# Calculated heat capacity at 300 K and Young's modulus of crystals of space group C2/m

For 7 crystals of space group C2/m, the heat capacity at 300 K and Young's modulus come from calculations with PBEsol in VASP. The table collects them. Some of these crystals exist only on paper. The calculations do not show whether all of them can be made.

```
crystal     isobaric heat capacity at 300 K (J/(K·mol of atoms))  Young's modulus (GPa)
NbSb2                                                       24.1                    186
AlGa2Cu3O6                                                  19.0                    180
Lu2Si2O7                                                    17.3                    172
SrCaMg4Sb4                                                  24.1                     67
Ca6As2PI3                                                   24.5                     54
TlBiTeSe                                                    25.4                     54
K3La2YTe6                                                   25.0                     41
```

The Young's modulus is highest for NbSb2 (186 GPa) and lowest for K3La2YTe6 (41 GPa). The Young's modulus and the heat capacity at 300 K tend to move in opposite directions. A higher Young's modulus usually comes with a lower heat capacity at 300 K. Compare NbSb2 with Lu2Si2O7. The Young's modulus is 186 GPa for NbSb2 and 172 GPa for Lu2Si2O7. The heat capacity at 300 K is 24.1 J/(K·mol of atoms) for NbSb2 and 17.3 J/(K·mol of atoms) for Lu2Si2O7, so it is higher for the crystal with the higher Young's modulus.